## Computed density of states near the Fermi level and defect formation energy across carbon interstitials in crystals that contain carbon

Below are 14 carbon interstitials in crystals that contain carbon. For each, the table gives density of states near the Fermi level and defect formation energy, calculated with r2SCAN in GPAW 26.7.0.

```
crystal   crystal structure                            defect  DOS within 0.4 eV of the Fermi level (states/eV per atom)  defect formation energy (eV)
Si3Ge2C                Imm2  C interstitial, cell of 31 atoms                                                      0.090                         1.781
Si5C3                  P3m1  C interstitial, cell of 33 atoms                                                      0.129                         2.037
HfC               rock salt  C interstitial, cell of 33 atoms                                                      0.140                         4.355
Ge7C                   P3m1  C interstitial, cell of 33 atoms                                                      0.144                         0.964
Hf2TiC3               P-3m1  C interstitial, cell of 25 atoms                                                      0.173                         3.247
Si4GeC                 P3m1  C interstitial, cell of 25 atoms                                                      0.186                         2.616
ZrNbC2                 R-3m  C interstitial, cell of 29 atoms                                                      0.252                         4.067
Hf2NbCN2               P3m1  C interstitial, cell of 25 atoms                                                      0.275                         4.071
Ti2CS              P6_3/mmc  C interstitial, cell of 33 atoms                                                      0.333                         3.469
TiVC2                  R-3m  C interstitial, cell of 29 atoms                                                      0.341                         3.310
Hf2InC             P6_3/mmc  C interstitial, cell of 33 atoms                                                      0.346                         2.702
Zr2SnC             P6_3/mmc  C interstitial, cell of 33 atoms                                                      0.354                         2.209
TaNbVC3                P3m1  C interstitial, cell of 25 atoms                                                      0.387                         3.612
Ti2C                  Fd-3m  C interstitial, cell of 25 atoms                                                      0.494                         0.142
```

Compare defect formation energy with density of states near the Fermi level. No clear pattern emerges in this table. The 3 crystals that contain niobium have a mean defect formation energy of 3.917 eV. The others average 2.439 eV.

Two points about the defects. They are neutral, and their energies assume atoms are exchanged with the pure elements.